For 18 cobalt-doped crystals, the substitution energy and distance to the site's neighbours given here were calculated with PET-OMat-S, using UPET 0.3.1.

```
crystal,crystal structure,defect,substitution energy (eV),mean distance to neighbours (Å)
NbN,NiAs type,"Co-doped, cell of 48 atoms",3.09,2.2365
K2PtC2,P-3m1,"Co-doped, cell of 30 atoms",2.34,1.9037
Ge,P4_32_12,"Co-doped, cell of 48 atoms",1.57,2.3452
Mg3ZnN,Pm-3m,"Co-doped, cell of 35 atoms",1.40,2.9617
Cu2ZnSnS4,I-4,"Co-doped, cell of 32 atoms",1.12,2.2757
AlIr,CsCl type,"Co-doped, cell of 32 atoms",0.66,2.5496
HfTiIr2Si4,Pm,"Co-doped, cell of 32 atoms",0.64,2.5729
BaIn9Ir2,P6/mmm,"Co-doped, cell of 24 atoms",0.59,2.7709
PdPt5Si3,C2,"Co-doped, cell of 36 atoms",0.43,2.6545
MnAl12,Im-3,"Co-doped, cell of 52 atoms",0.36,2.6838
Ti5Ni4P4,I4/m,"Co-doped, cell of 26 atoms",0.19,2.5696
Pd2Pt,P-3m1,"Co-doped, cell of 24 atoms",0.11,2.7501
FeNi4,I4/m,"Co-doped, cell of 30 atoms",0.11,2.4877
Fe6Si,R-3m,"Co-doped, cell of 28 atoms",0.10,2.4408
Fe2B,I4/mcm,"Co-doped, cell of 24 atoms",0.06,2.4874
Fe3C,Pnma,"Co-doped, cell of 32 atoms",0.02,1.9740
NiMoP,P-62m,"Co-doped, cell of 27 atoms",-0.14,2.5823
AlCu,WC type,"Co-doped, cell of 36 atoms",-0.56,2.6555
```

At the upper end of the distance to the site's neighbours values stands Co-doped Mg3ZnN, with 2.9617 Å. At the lower end stands Co-doped K2PtC2, with 1.9037 Å. The values of the substitution energy and of the distance to the site's neighbours appear largely unrelated in the present selection. The energies listed apply to neutral defects, where atoms are exchanged with the pure elements.